Using VASP 6.6.1 with PBE+D3(BJ), I obtained the maximum shift of a host atom and outward shift of the neighbours of 10 selenium vacancies, listed in the table below.

| crystal | crystal structure | defect | max. shift of a host atom (Å) | mean outward shift of neighbours (Å) |
|---|---|---|---|---|
| Se5S | C2 | Se vacancy (site 3 of 3), cell of 35 atoms | 0.153 | −0.148 |
| Ga4Se3S | P3m1 | Se vacancy (site 1 of 3), cell of 31 atoms | 0.217 | −0.210 |
| Pt2Se3S | Pm | Se vacancy (site 3 of 3), cell of 23 atoms | 0.094 | −0.011 |
| Hf2TeSe2S | P3m1 | Se vacancy (site 1 of 2), cell of 23 atoms | 0.037 | 0.036 |
| ZrSnSeS3 | P3m1 | Se vacancy, cell of 23 atoms | 0.056 | 0.052 |
| Sb2TeSe2 | R3m | Se vacancy (3-fold site), +3% biaxial strain in the (0001) plane, cell of 34 atoms | 0.092 | −0.052 |
| Hf3TiSe8 | P2/m | Se vacancy (site 2 of 4), cell of 23 atoms | 0.058 | 0.043 |
| Sb2Te2Se | R-3m | Se vacancy, cell of 34 atoms | 0.117 | −0.116 |
| HfTiSeS3 | P3m1 | Se vacancy, cell of 23 atoms | 0.025 | 0.025 |
| HfSnSe4 | P-3m1 | Se vacancy (next to 3 Sn), cell of 23 atoms | 0.604 | 0.018 |

There is a general tendency for the outward shift of the neighbours to be smaller when the maximum shift of a host atom is larger. The tendency does not hold for the Se vacancy in HfSnSe4 and the Se vacancy in Sb2Te2Se. The maximum shift of a host atom of the Se vacancy in HfSnSe4 is larger (0.604 Å, against 0.117 Å for the Se vacancy in Sb2Te2Se). Its outward shift of the neighbours is larger (0.018 Å, against −0.116 Å). I also find the tendency broken for the Se vacancy in ZrSnSeS3 and the Se vacancy in HfTiSeS3. Here the Se vacancy in ZrSnSeS3 has a maximum shift of a host atom of 0.056 Å and the Se vacancy in HfTiSeS3 one of 0.025 Å, so the maximum shift of a host atom of the Se vacancy in ZrSnSeS3 is larger, but the outward shift of the neighbours of the Se vacancy in ZrSnSeS3 is larger, at 0.052 Å against 0.025 Å.